For 6 crystals that contain caesium we give the band gap, density, elastic constant C11 and elastic constant C12. All values were computed with PBEsol using VASP 6.6.1.

| crystal | structure | band gap (eV) | density (g/cm³) | C11 (GPa) | C12 (GPa) |
|---|---|---|---|---|---|
| CsBiTe2 | R-3m | 1.0 | 6.2 | 46 | 12.7 |
| CsNO3 | R3m | 3.2 | 3.2 | 29 | 12.8 |
| CsZnSb | P-6m2 | 0.4 | 5.0 | 71 | 23.8 |
| Cs2GeCl6 | Fm-3m | 2.2 | 3.4 | 18 | 8.5 |
| Cs2TiAg2Te4 | P4_2/mcm | 0.9 | 5.6 | 43 | 12.1 |
| CsHfF3 | cubic perovskite | 0.0 | 7.3 | 129 | 43.0 |

On the whole, the band gap is smaller where the elastic constant C11 is higher. Compare CsBiTe2 with Cs2TiAg2Te4: the elastic constant C11 is 46 GPa and 43 GPa respectively, so CsBiTe2 has the higher elastic constant C11, yet its band gap is larger (1.0 eV against 0.9 eV). The band gap ranges from 0.0 eV for CsHfF3 to 3.2 eV for CsNO3. With PBEsol, calculated band gaps tend to come out smaller than those measured.